The table below lists the densities of states at the Fermi level of 6 crystals that contain selenium, as calculated with r2SCAN in the unnamed code. Structural relaxation was carried out earlier with rVV10, and the relaxed structures served as input for these calculations. The mean atomic mass listed here is derived from the formula, not computed by the workflow.

| crystal | structure | mean atomic mass (u) | DOS at the Fermi level (states/eV per atom) |
|---|---|---|---|
| Ti3Se2S4 | P-3m1 | 47.8 | 0.1 |
| V3Se2S4 | P-3m1 | 48.8 | 0.3 |
| Mo3Se2S4 | P-3m1 | 63.8 | 0.4 |
| GeSe2 | CdI2 type | 76.9 | 0.2 |
| Re2SeS3 | P3m1 | 91.3 | 0.7 |
| ReMoSe4 | P-6m2 | 99.7 | 0.4 |

Across the table, crystals with a higher density of states at the Fermi level mostly have a higher mean atomic mass as well, although the link is not strict. A counterexample appears with V3Se2S4 and GeSe2: with 0.3 states/eV per atom against 0.2 states/eV per atom, V3Se2S4 has the higher density of states at the Fermi level, and still its mean atomic mass is lower, at 48.8 u compared with 76.9 u. Of the crystals in the table, Re2SeS3 has the highest density of states at the Fermi level, at 0.7 states/eV per atom, and Ti3Se2S4 the lowest density of states at the Fermi level, at 0.1 states/eV per atom.